## Point defects in crystals that contain cadmium: maximum shift of a host atom, defect formation energy and outward shift of the neighbours

The calculations used PET-OMAD-S as implemented in UPET. They were carried out for 7 point defects in crystals that contain cadmium. The table gives the resulting maximum shift of a host atom, defect formation energy and outward shift of the neighbours.

\begin{tabular}{lrrrrr}
\hline
crystal & crystal structure & defect & max. shift of a host atom (Å) & defect formation energy (eV) & mean outward shift of neighbours (Å) \\
\hline
Cd4SeS3 & P-43m & Se vacancy, cell of 31 atoms & 0.62 & 2.7 & -0.38 \\
MgZnCdTe3 & P3m1 & Te vacancy (next to 4 Mg), cell of 47 atoms & 0.62 & 3.3 & -0.35 \\
Zn2Cd2SeS3 & P3m1 & Cd vacancy (next to 1 S and 3 Se), cell of 31 atoms & 0.34 & 2.6 & -0.28 \\
Zn2Cd4SeS5 & Cm & S vacancy (site 3 of 5), cell of 23 atoms & 0.76 & 2.4 & -0.24 \\
CdPd5As & P4/mmm & Pd-on-Cd antisite, cell of 28 atoms & 0.04 & 1.2 & -0.04 \\
Cd3HgSe4 & P-43m & Cd-on-Hg antisite, cell of 32 atoms & 0.02 & -0.8 & -0.02 \\
CdAs2 & I4\_122 & Cd-on-As antisite, cell of 24 atoms & 0.42 & 1.5 & 0.27 \\
\hline
\end{tabular}

Sorted by defect formation energy, the table starts with the Cd-on-Hg antisite in Cd3HgSe4 at -0.8 eV. It ends with the Te vacancy in MgZnCdTe3 at 3.3 eV. Crystals with a higher defect formation energy mostly have a smaller outward shift of the neighbours. An exception appears with the Te vacancy in MgZnCdTe3 and the Se vacancy in Cd4SeS3. With 3.3 eV, the Te vacancy in MgZnCdTe3 has the higher defect formation energy, while the Se vacancy in Cd4SeS3 has 2.7 eV. The outward shift of the neighbours of the Te vacancy in MgZnCdTe3, -0.35 Å, is larger than the -0.38 Å of the Se vacancy in Cd4SeS3. Taken together, the 3 crystals that contain zinc average 2.8 eV in defect formation energy. The remaining crystals average 1.1 eV. The defects are neutral. Their energies refer to atoms exchanged with the pure elements.